Listed here are 7 point defects in crystals that contain hafnium together with their density of states near the Fermi level, maximum shift of a host atom and outward shift of the neighbours, each obtained from an r2SCAN calculation in the unnamed code.

```
crystal     crystal structure                                      defect  DOS within 0.4 eV of the Fermi level (states/eV per atom)  max. shift of a host atom (Å)  mean outward shift of neighbours (Å)
HfMoSi2C4                P3m1  Si vacancy (site 1 of 2), cell of 31 atoms                                                       0.32                            0.4                                 0.320
ZrHfNbN3                 Imm2         Nb-on-Hf antisite, cell of 30 atoms                                                       0.31                            0.2                                 0.079
HfMoN2                  P-6m2                Hf vacancy, cell of 31 atoms                                                       0.50                            0.2                                -0.008
Zr2HfTiSi4                 Pm                Ti vacancy, cell of 31 atoms                                                       0.38                            0.1                                -0.025
ZrHf2Ti2N5               C2/m         Hf-on-Ti antisite, cell of 30 atoms                                                       0.36                            0.1                                 0.012
HfN                 rock salt                Hf vacancy, cell of 31 atoms                                                       0.28                            0.1                                 0.060
ZrHf5TiN7                 R3m   N vacancy (site 5 of 7), cell of 41 atoms                                                       0.33                            0.0                                 0.023
```

The highest density of states near the Fermi level in the set belongs to the Hf vacancy in HfMoN2 (0.50 states/eV per atom), and the lowest belongs to the Hf vacancy in HfN (0.28 states/eV per atom). As a rule, though with exceptions, a crystal whose outward shift of the neighbours is larger has a lower density of states near the Fermi level. Among the crystals that break the pattern are the Si vacancy in HfMoSi2C4 and the Hf vacancy in HfN, where a larger outward shift of the neighbours for the Si vacancy in HfMoSi2C4 (0.320 Å against 0.060 Å) goes with a higher density of states near the Fermi level (0.32 states/eV per atom against 0.28 states/eV per atom).